The table below lists the calculated Fermi velocity and density of states near the Fermi level of 16 crystals with the zinc-blende structure, obtained with PBE in Elk. Before these calculations, all structures were relaxed with PBEsol. The mean atomic mass is not a calculated result but follows directly from the chemical formula.

```
crystal  mean Fermi velocity (×10⁵ m/s)  DOS within 0.2 eV of the Fermi level (states/eV per atom)  mean atomic mass (u)
PdSi                              9.815                                                      0.434                  67.3
PtGe                              9.418                                                      0.424                 133.9
GaSi                              7.635                                                      0.582                  48.9
HfN                               7.490                                                      0.315                  96.2
NbC                               5.417                                                      0.488                  52.5
NiN                               4.917                                                      0.890                  36.4
WN                                4.881                                                      0.916                  98.9
SnAs                              4.734                                                      0.954                  96.8
YO                                3.926                                                      0.760                  52.5
MoN                               3.858                                                      1.035                  55.0
TaGe                              3.828                                                      0.811                 126.8
MoC                               3.736                                                      0.597                  54.0
FeN                               3.719                                                      0.636                  34.9
TaAs                              2.903                                                      1.129                 127.9
CuO                               2.813                                                      1.152                  39.8
VN                                2.427                                                      0.987                  32.5
```

- At one end of the range sits CuO, with a density of states near the Fermi level of 1.152 states/eV per atom. At the other end is HfN, with 0.315 states/eV per atom.
- The Fermi velocity and the density of states near the Fermi level tend to run counter to each other, with a higher Fermi velocity generally accompanied by a lower density of states near the Fermi level.
- Not every crystal follows this pattern. Compare WN and MoC, whose Fermi velocity values are 4.881 ×10⁵ m/s and 3.736 ×10⁵ m/s, respectively. Although the Fermi velocity of WN is higher, its density of states near the Fermi level (0.916 states/eV per atom) is higher than that of MoC (0.597 states/eV per atom).